## Computed minimum direct gap, minimum optical phonon frequency, volume per atom and maximum zone-centre phonon frequency without LO shift for crystals of space group C222

The minimum direct gap, minimum optical phonon frequency, volume per atom and maximum zone-centre phonon frequency without LO shift of 9 crystals of space group C222 are listed in the table below. All values were calculated at the r2SCAN level with the unnamed plane-wave code.

```json
[
  {"crystal": "Al5InSb6", "minimum direct gap (eV)": 1.47, "min. optical phonon at Γ (cm⁻¹)": 54, "volume per atom (Å³)": 30.32, "max. phonon at Γ, no LO shift (cm⁻¹)": 333.65},
  {"crystal": "In6AsP5", "minimum direct gap (eV)": 0.86, "min. optical phonon at Γ (cm⁻¹)": 61, "volume per atom (Å³)": 26.19, "max. phonon at Γ, no LO shift (cm⁻¹)": 332.29},
  {"crystal": "Al5InAs6", "minimum direct gap (eV)": 1.86, "min. optical phonon at Γ (cm⁻¹)": 73, "volume per atom (Å³)": 23.70, "max. phonon at Γ, no LO shift (cm⁻¹)": 385.26},
  {"crystal": "TiPb2O6", "minimum direct gap (eV)": 1.90, "min. optical phonon at Γ (cm⁻¹)": -73, "volume per atom (Å³)": 23.69, "max. phonon at Γ, no LO shift (cm⁻¹)": 901.78},
  {"crystal": "Ga2InP3", "minimum direct gap (eV)": 1.58, "min. optical phonon at Γ (cm⁻¹)": 78, "volume per atom (Å³)": 21.99, "max. phonon at Γ, no LO shift (cm⁻¹)": 375.19},
  {"crystal": "Zr3HfO8", "minimum direct gap (eV)": 4.62, "min. optical phonon at Γ (cm⁻¹)": 116, "volume per atom (Å³)": 14.27, "max. phonon at Γ, no LO shift (cm⁻¹)": 795.96},
  {"crystal": "HfSn3O8", "minimum direct gap (eV)": 3.22, "min. optical phonon at Γ (cm⁻¹)": 106, "volume per atom (Å³)": 13.75, "max. phonon at Γ, no LO shift (cm⁻¹)": 781.42},
  {"crystal": "ZrHfSi2O8", "minimum direct gap (eV)": 4.11, "min. optical phonon at Γ (cm⁻¹)": 97, "volume per atom (Å³)": 11.31, "max. phonon at Γ, no LO shift (cm⁻¹)": 904.65},
  {"crystal": "HfSi3O8", "minimum direct gap (eV)": 5.66, "min. optical phonon at Γ (cm⁻¹)": 116, "volume per atom (Å³)": 9.83, "max. phonon at Γ, no LO shift (cm⁻¹)": 951.86}
]
```

Of all entries, Al5InSb6 shows the largest volume per atom (30.32 Å³) and HfSi3O8 the smallest (9.83 Å³). A tendency for the minimum direct gap to be smaller in crystals whose volume per atom is larger can be seen in the table.

This tendency does not hold for Al5InSb6 and In6AsP5. Although Al5InSb6 has the larger volume per atom of the two (30.32 Å³ against 26.19 Å³), its minimum direct gap, 1.47 eV, is larger than that of In6AsP5, 0.86 eV. The 4 crystals that contain hafnium have a mean volume per atom of 12.29 Å³, compared with 25.18 Å³ for the others.

The phonon frequencies are given in the table, with imaginary frequencies shown as negative values. The appearance of an imaginary frequency indicates that the structure is not stable in this form.